Band gaps of crystals with the cubic perovskite structure

The values in this table are calculated band gaps for 12 crystals with the cubic perovskite structure, obtained with HSE06@PBE as implemented in GPAW. All calculations use crystal structures relaxed previously with PBE. The column of mean atomic mass is derived from the formula alone and involves no calculation.

```
crystal,band gap (eV),mean atomic mass (u)
RbGeI3,1.1,107.8
CsGeCl3,1.7,62.4
MgSnO3,2.4,38.2
CsHgF3,2.5,78.1
RbCdCl3,3.0,60.8
KCdCl3,3.0,51.6
PbZrO3,3.5,69.3
BaZrO3,5.0,55.3
LaGaO3,5.0,51.3
KCaF3,8.3,27.2
RbCaF3,8.5,36.5
CsCaF3,9.0,46.0
```

- The band gap and the mean atomic mass tend to move in opposite directions: a larger band gap usually goes with a lower mean atomic mass.
- PbZrO3 and MgSnO3 go against this tendency. The band gap of PbZrO3 is larger (3.5 eV against 2.4 eV), yet its mean atomic mass is higher: 69.3 u against 38.2 u.
- CsHgF3 and CsGeCl3 also break the tendency: CsHgF3 has the larger band gap (2.5 eV against 1.7 eV), yet its mean atomic mass is higher (78.1 u against 62.4 u).
- The 3 crystals that contain calcium have a mean band gap of 8.6 eV, the others one of 3.0 eV.
- Replacing one element with the next heavier one of its group raises the band gap each time: KCaF3 8.3 eV, RbCaF3 8.5 eV, CsCaF3 9.0 eV.